# Computed volume per atom and density for a set of crystals that contain ruthenium

Listed below are 15 crystals that contain ruthenium together with their volume per atom and density, as calculated with SevenNet-l3i5 in SevenNet.

| crystal | structure | volume per atom (Å³) | density (g/cm³) |
|---|---|---|---|
| CoRu2Sn | Pm-3m | 14.6 | 10.780 |
| PdRu4Si | P-6m2 | 14.0 | 10.639 |
| NiRuGe2 | Pmn2_1 | 14.5 | 8.741 |
| Al4NiPt2Ru | Cmmm | 13.8 | 9.893 |
| HfRuSn2O6 | Fm-3m | 13.3 | 7.678 |
| Al8Co3Ru5 | Pmmm | 13.0 | 7.194 |
| La2AlRuO6 | R-3 | 12.0 | 6.957 |
| CoPtRu2Si8 | R3m | 14.6 | 6.440 |
| NiPtRu2 | C2/m | 13.8 | 13.714 |
| ScTaRu2 | Heusler | 16.2 | 10.993 |
| TaCrRu2N4 | P3m1 | 10.3 | 9.932 |
| SrRu2PbO6 | Pmn2_1 | 12.7 | 7.774 |
| Ni3RuSi8 | P4/mmm | 13.8 | 5.038 |
| Fe7Ru | Im-3m | 11.6 | 8.778 |
| CaRuSO2 | P4/mmm | 15.0 | 4.552 |

Knowing the volume per atom of a crystal here tells us little about its density, since the two do not appear to be related in any clear way. Density is the mean atomic mass divided by the volume per atom. With the mass in u and the volume in Å³, multiplying by 1.6605 gives the density in g/cm³. Compare PdRu4Si and Ni3RuSi8: the volume per atom is 14.0 Å³ and 13.8 Å³, nearly identical, whereas the density is 10.639 g/cm³ and 5.038 g/cm³.